For 7 films with (110) faces that contain copper, the maximum atomic spin moment and density of states near the Fermi level were calculated with r2SCAN using VASP 6.6.1, and the table gives the results. Before these calculations, all structures had been relaxed with PBEsol.

| crystal | crystal structure | film | max. spin moment of an atom (μB) | DOS within 0.2 eV of the Fermi level (states/eV per atom) |
|---|---|---|---|---|
| Ni2Cu3(110) | I4/mmm | 3.5 Å | 0.681 | 0.80 |
| NiCu(110) | C2/m | 9.5 Å | 0.818 | 0.79 |
| AlCoCu(110) | half-Heusler | 3.9 Å | 1.588 | 0.58 |
| AlCo2Cu2(110) | Imm2 | 4.1 Å | 1.945 | 0.53 |
| CoNiCu(110) | Imm2 | 10.1 Å | 1.951 | 0.77 |
| CoNiCu2(110) | Pmmm | 8.1 Å | 1.959 | 0.71 |
| MnAl2Cu(110) | P4/mmm | 4.0 Å | 3.510 | 0.50 |

The largest maximum atomic spin moment in the table belongs to MnAl2Cu(110), at 3.510 μB, and the smallest to Ni2Cu3(110), at 0.681 μB. In most pairs, the crystal with the larger maximum atomic spin moment has the lower density of states near the Fermi level. The tendency fails for CoNiCu(110) and AlCoCu(110). Although CoNiCu(110) has the larger maximum atomic spin moment, 1.951 μB against 1.588 μB, its density of states near the Fermi level of 0.77 states/eV per atom is higher than the 0.58 states/eV per atom of AlCoCu(110). With almost equal maximum atomic spin moments of 1.945 μB and 1.959 μB, the crystals AlCo2Cu2(110) and CoNiCu2(110) still differ in density of states near the Fermi level, at 0.53 states/eV per atom and 0.71 states/eV per atom. A mean maximum atomic spin moment of 1.352 μB holds for the 4 crystals that contain nickel. The remaining ones average 2.348 μB.